**Crystals of four elements: calculated band gap on the k-point mesh, maximum atomic spin moment and volume per atom**

The band gap on the k-point mesh, maximum atomic spin moment and volume per atom shown here for 14 crystals of four elements were not measured but calculated, with PBE+U as implemented in VASP. A gap below 0.1 eV counts as zero.

| crystal | structure | gap on the k-point mesh (eV) | max. spin moment of an atom (μB) | volume per atom (Å³) |
|---|---|---|---|---|
| ZnCoAgF6 | P-31c | 0.0 | 2.89 | 12.78 |
| NaSrCo2F7 | Imma | 3.2 | 2.79 | 13.88 |
| Gd3Ni6Si4P2 | Immm | 0.0 | 6.91 | 14.93 |
| EuMn2SiC | Cmcm | 0.0 | 6.60 | 14.68 |
| Na3Li5CrO6 | P6_3cm | 2.2 | 1.99 | 12.12 |
| LiNi2SnF9 | Cccm | 2.6 | 1.84 | 11.66 |
| BaScVO4 | Cmcm | 0.9 | 1.79 | 13.87 |
| Sr2LuMn3O7 | Pmmm | 0.0 | 4.25 | 13.61 |
| CaCoSn2O6 | C2/c | 1.2 | 2.73 | 13.25 |
| LaNi3B4O12 | R32 | 0.0 | 1.67 | 10.53 |
| MnCr2Ag2O7 | P-42_1m | 0.3 | 4.50 | 15.51 |
| RbMnMo2O8 | C2/m | 1.5 | 3.82 | 18.78 |
| MnCoSbO6 | P4_2nm | 0.8 | 3.24 | 10.70 |
| CsHfFeF7 | Cmcm | 4.6 | 3.80 | 15.95 |

The volume per atom was largest for RbMnMo2O8, at 18.78 Å³, and smallest for LaNi3B4O12, at 10.53 Å³. Crystals with a larger volume per atom generally also had a larger maximum atomic spin moment. An exception to this tendency was BaScVO4: its volume per atom was larger than that of MnCoSbO6 (13.87 Å³ against 10.70 Å³), yet its maximum atomic spin moment was smaller (1.79 μB against 3.24 μB). RbMnMo2O8 and Gd3Ni6Si4P2 also departed from the tendency: the volume per atom of RbMnMo2O8 was larger (18.78 Å³ compared with 14.93 Å³), but its maximum atomic spin moment (3.82 μB) was smaller than the maximum atomic spin moment of Gd3Ni6Si4P2 (6.91 μB). The crystals BaScVO4 and Sr2LuMn3O7 had nearly the same volume per atom (13.87 Å³ and 13.61 Å³) but clearly different values of maximum atomic spin moment (1.79 μB and 4.25 μB). Whether all of these crystals could be prepared was not shown by the calculations, and several existed only in theory.